# Computed band gaps across crystals of space group Pmn2_1

Calculated band gaps for 13 crystals of space group Pmn2_1 (G0W0@PBE, VASP). Geometries: taken from a prior relaxation with PBEsol. Unlike the other columns, the mean atomic mass follows from the formula alone.

```
crystal	band gap (eV)	mean atomic mass (u)
GaHO2	5.451	26
Al2SeS	2.736	41
InAlN2	2.041	42
GeSnO4	2.628	43
AlInP2	1.968	51
SiGe3	0.614	61
In2SeS	1.240	85
Sb2SeSI2	1.836	101
RuTeSe	0.903	103
OsSnO	0.545	108
OsSnS	0.799	114
OsSnSe	0.854	129
OsSnTe	0.842	146
```

The mean atomic mass broadly runs against the band gap: a larger band gap usually comes with a lower mean atomic mass. RuTeSe goes against this: its band gap is larger than that of SiGe3 (0.903 eV against 0.614 eV), yet its mean atomic mass of 103 u is higher than the 61 u of SiGe3. The largest band gap in the table is that of GaHO2 (5.451 eV), the smallest that of OsSnO (0.545 eV). The 3 crystals that contain oxygen have a mean band gap of 2.875 eV, the others one of 1.383 eV.